# Table of density of states near the Fermi level and degree of spin polarisation near the Fermi level for crystals of space group I4/mmm

Below you find the density of states near the Fermi level and degree of spin polarisation near the Fermi level for 9 crystals of space group I4/mmm. The numbers are calculated values. We used PBE in GPAW. The mean atomic mass is not a calculated result. It follows from the formula.

```
crystal     DOS within 0.2 eV of the Fermi level (states/eV per atom)  mean atomic mass (u)  degree of spin polarisation (%)
KNi2S2                                                          1.165                 44.12                             14.0
Fe3C2                                                           0.957                 38.31                             42.8
MnPd3                                                           0.874                 93.55                              3.4
In2Co                                                           0.772                 96.19                             12.0
Al2CoNi                                                         0.599                 42.90                             14.9
TiAu2                                                           0.585                147.27                             43.6
HfCr2CN2                                                        0.580                 53.75                             64.1
Sc2MnS4Cl2                                                      0.531                 38.22                             94.1
La2CoO4                                                         0.396                 57.25                             63.3
```

Crystals with a higher density of states near the Fermi level tend to have a lower degree of spin polarisation near the Fermi level. The tendency does not always hold. For KNi2S2 the density of states near the Fermi level is 1.165 states/eV per atom, for MnPd3 it is 0.874 states/eV per atom. The degree of spin polarisation near the Fermi level of KNi2S2 is 14.0 %, which is higher than the 3.4 % of MnPd3. The degree of spin polarisation near the Fermi level spans a range from 3.4 % for MnPd3 to 94.1 % for Sc2MnS4Cl2.